Crystals of four elements: maximum atomic spin moment, density and mean nearest-neighbour distance

The table lists the maximum atomic spin moment, density and mean nearest-neighbour distance of 8 crystals of four elements, calculated with PBE in VASP. Unlike the other columns, the mean atomic mass follows directly from the formula.

| crystal | structure | max. spin moment of an atom (μB) | density (g/cm³) | mean atomic mass (u) | mean nearest-neighbour distance (Å) |
|---|---|---|---|---|---|
| CoNiSeS | P-6m2 | 0.2 | 6.754 | 57.16 | 2.39 |
| VNi2RuSi8 | P4/mmm | 1.2 | 4.798 | 41.17 | 2.38 |
| K2OsH5Br | I4mm | 1.2 | 3.555 | 39.26 | 2.04 |
| Fe3CoNi2P3 | Amm2 | 1.7 | 7.353 | 48.53 | 2.22 |
| Ga2Fe3Co3Ag2 | P4mm | 2.8 | 8.613 | 69.95 | 2.56 |
| Fe5Co4Ni3Pt2 | P4mm | 2.8 | 10.638 | 77.23 | 2.46 |
| LiFeP2O7 | P2_1 | 4.1 | 2.906 | 21.52 | 1.61 |
| EuZnAlP2 | P3m1 | 6.5 | 5.128 | 61.25 | 2.54 |

In most pairs of crystals, the one with the higher density also has the higher mean atomic mass. Fe3CoNi2P3 and EuZnAlP2 go against this tendency: Fe3CoNi2P3 has the higher density (7.353 g/cm³ against 5.128 g/cm³), yet its mean atomic mass is lower (48.53 u against 61.25 u). Although the atoms of EuZnAlP2 are heavier, EuZnAlP2 is the less dense crystal because they take up more room: 19.836 Å³ per atom against 10.960 Å³ for Fe3CoNi2P3. Density is mean atomic mass divided by volume per atom, so the larger volume outweighs the extra mass.